Mean nearest-neighbour distance, surface energy, density of states near the Fermi level and work function calculated for films with (11-20) faces that contain nitrogen

We calculated the mean nearest-neighbour distance, surface energy, density of states near the Fermi level and work function of 11 films with (11-20) faces that contain nitrogen with PBE in VASP 6.6.1. The table gives the values.

```
crystal,crystal structure,film,mean nearest-neighbour distance (Å),surface energy (J/m²),DOS within 0.2 eV of the Fermi level (states/eV per atom),work function (eV)
Ti2CN(11-20),R-3m,7.6 Å,2.061,3.090,0.350,3.637
TiNbCN(11-20),R3m,6.2 Å,2.051,2.811,0.450,3.750
MoN(11-20),WC type,8.5 Å,2.125,1.830,0.631,4.333
TiMoN2(11-20),P-6m2,5.8 Å,2.017,2.054,0.866,3.980
TaWN2(11-20),P-6m2,4.4 Å,2.108,2.425,0.878,4.049
VMoN2(11-20),P-6m2,5.6 Å,2.006,2.502,0.723,4.311
CrN(11-20),WC type,9.4 Å,1.971,2.548,0.932,4.547
ZrMoN2(11-20),P-6m2,9.0 Å,2.117,1.437,0.675,3.708
HfMoN2(11-20),P-6m2,9.0 Å,2.113,1.336,0.629,3.912
ZrHfCN(11-20),P3m1,9.6 Å,2.195,2.733,0.445,3.492
Zr4C3N(11-20),R-3m,5.0 Å,2.268,3.232,0.495,3.347
```

The density of states near the Fermi level ranged from 0.350 states/eV per atom for Ti2CN(11-20) to 0.932 states/eV per atom for CrN(11-20), so these two crystals had the lowest and the highest density of states near the Fermi level in the set. A larger work function tended to go with a higher density of states near the Fermi level in this set. Against this tendency, MoN(11-20) had a larger work function than TiMoN2(11-20) (4.333 eV against 3.980 eV) but a density of states near the Fermi level that was lower (0.631 states/eV per atom against 0.866 states/eV per atom). A mean density of states near the Fermi level of 0.435 states/eV per atom was found for the 4 crystals that contain carbon, and one of 0.762 states/eV per atom for all others.